Table of density of states near the Fermi level and defect formation energy: point defects in crystals that contain titanium

The following 12 point defects in crystals that contain titanium were calculated with PBE+D3(BJ) in GPAW 26.7.0, and the table reports their density of states near the Fermi level and defect formation energy.

```
crystal	crystal structure	defect	DOS within 0.4 eV of the Fermi level (states/eV per atom)	defect formation energy (eV)
LiTi3S6	P-3m1	Li-on-Ti antisite (site 2 of 2), cell of 30 atoms	0.3	2.676
Ti3TaSe8	P-3m1	Ti vacancy (site 1 of 2), cell of 35 atoms	0.5	5.772
TiWMo2Se8	P-6m2	Mo vacancy, cell of 35 atoms	0.4	5.522
TiMoTeS3	P3m1	S vacancy (site 1 of 3), cell of 23 atoms	0.3	1.820
HfTiSe4	P-3m1	Ti-on-Hf antisite, cell of 24 atoms	0.3	0.625
HfTiPtSe6	P3m1	Pt-on-Ti antisite, cell of 36 atoms	0.2	2.699
TiSeS	P-3m1	Ti vacancy (next to 6 S), cell of 23 atoms	0.5	7.326
TiCl3	P6_3/mcm	Ti interstitial, cell of 25 atoms	0.6	0.327
TiMoSe2S2	P3m1	Ti-on-Mo antisite, cell of 24 atoms	0.5	-0.404
TiSe2	CdI2 type	O interstitial, cell of 28 atoms	0.3	-0.977
TiS2	CdI2 type	Ti interstitial, cell of 28 atoms	0.4	-2.963
TiTaTe4	P-3m1	Ta-on-Te antisite (next to 3 Ta), cell of 24 atoms	0.6	2.870
```

Among the crystals listed, the Ti vacancy in TiSeS has the highest defect formation energy, at 7.326 eV, while the Ti interstitial in TiS2 has the lowest, at −2.963 eV. In this set of crystals, the defect formation energy shows no clear dependence on the density of states near the Fermi level. Each defect is neutral, and its energy is stated for atoms exchanged with the pure elements.